**Computed maximum zone-centre phonon frequency without LO shift, minimum optical phonon frequency and maximum atomic spin moment for crystals of three elements**

This table collects calculated maximum zone-centre phonon frequency without LO shift, minimum optical phonon frequency and maximum atomic spin moment for 6 crystals of three elements, obtained with PBE in GPAW. The mean atomic mass is fixed by the formula of each crystal.

```
crystal      structure  mean atomic mass (u)  max. phonon at Γ, no LO shift (cm⁻¹)  min. optical phonon at Γ (cm⁻¹)  max. spin moment of an atom (μB)
MnHgSi    half-Heusler                    95                                   195                            140.4                               4.0
Rb2MoCl6         Fm-3m                    53                                   319                             30.7                               1.6
NbVC2            P-6m2                    42                                   665                            184.9                               0.5
MgFeCo2        Heusler                    50                                   354                            190.7                               2.6
HfVO4            P-4m2                    49                                   683                           −156.6                               1.0
TiBrCl          P4/nmm                    54                                   221                            −27.1                               1.4
```

Of all entries, MnHgSi has the largest maximum atomic spin moment (4.0 μB) and NbVC2 the smallest maximum atomic spin moment (0.5 μB). Crystals with a larger maximum atomic spin moment tend to have a higher mean atomic mass. MgFeCo2 has a larger maximum atomic spin moment than TiBrCl, 2.6 μB against 1.4 μB. Its mean atomic mass is nevertheless lower, 50 u against 54 u. Phonon frequencies below zero in this table stand for imaginary frequencies. Their presence means that the structure is not stable as given.